Crystals that contain cadmium and their calculated band gaps

Using CP2K 2026.2 at the rev-vdW-DF2 level, the band gaps were computed for 13 crystals that contain cadmium, and the table below reports them. A prior relaxation with PBE provided the crystal structures on which these calculations are based. The mean atomic mass is not a calculated result. It follows directly from the chemical formula.

| crystal | structure | mean atomic mass (u) | band gap (eV) |
|---|---|---|---|
| Ba2CdB6O12 | R-3 | 30.7 | 4.2 |
| Sc2GaInCd2O8 | C2/m | 44.8 | 1.7 |
| Zn3Cd2S5 | R3m | 58.1 | 1.2 |
| Zn4CdSe5 | R3m | 76.9 | 0.6 |
| Cd3TeS2 | P-3m1 | 88.2 | 0.0 |
| Zn3Cd2PbSe6 | Cm | 91.8 | 1.1 |
| Cd2PI | R-3m | 95.7 | 0.0 |
| Cd6SnSe7 | I4/mmm | 96.1 | 0.0 |
| Zn3CdHgPbSe6 | Cm | 99.2 | 0.9 |
| Cd2AsI | R-3m | 106.7 | 0.0 |
| Cd2SbI | R-3m | 118.4 | 0.0 |
| Ga2Cd3Pt3 | Pmm2 | 132.7 | 0.0 |
| CdPb2As2 | Cmc2_1 | 135.3 | 0.4 |

Comparing the columns shows that a lower mean atomic mass mostly accompanies a larger band gap, even if the pattern has exceptions. One exception is Zn3CdHgPbSe6 compared with Cd3TeS2. Although the band gap of Zn3CdHgPbSe6 is larger, at 0.9 eV against 0.0 eV, its mean atomic mass of 99.2 u is higher than the 88.2 u of Cd3TeS2.